This table contains calculated values of heat capacity at 300 K, linear thermal expansion coefficient at 300 K and lattice parameter a for 9 crystals of space group Fm-3m that contain vanadium. The calculations used PET-OMAD-S and were carried out in UPET.

\begin{tabular}{lrrr}
\hline
crystal & isobaric heat capacity at 300 K (J/(K·mol of atoms)) & linear thermal expansion at 300 K (×10⁻⁶/K) & a (Å) \\
\hline
Ta3V & 24 & 8 & 6.4244 \\
Nb3V & 24 & 9 & 6.4084 \\
NbVIr6 & 24 & 8 & 7.6776 \\
TaV3 & 24 & 10 & 6.0940 \\
VW3 & 24 & 5 & 6.2199 \\
V3W & 23 & 8 & 6.0170 \\
V3Mo & 23 & 8 & 5.9956 \\
VMo3 & 23 & 5 & 6.1732 \\
VCr3 & 22 & 8 & 5.6829 \\
\hline
\end{tabular}

Crystals with a larger lattice parameter a mostly have a higher heat capacity at 300 K as well. Compare VMo3 (lattice parameter a 6.1732 Å, heat capacity at 300 K 23 J/(K·mol of atoms)) with TaV3 (lattice parameter a 6.0940 Å, heat capacity at 300 K 24 J/(K·mol of atoms)). Here the crystal with the larger lattice parameter a has the lower heat capacity at 300 K. Series with one element varied down a group: VCr3 5.6829 Å, VMo3 6.1732 Å, VW3 6.2199 Å. The lattice parameter a increases at each step. The largest value of lattice parameter a is found for NbVIr6, the smallest for VCr3. The two values are 7.6776 Å and 5.6829 Å.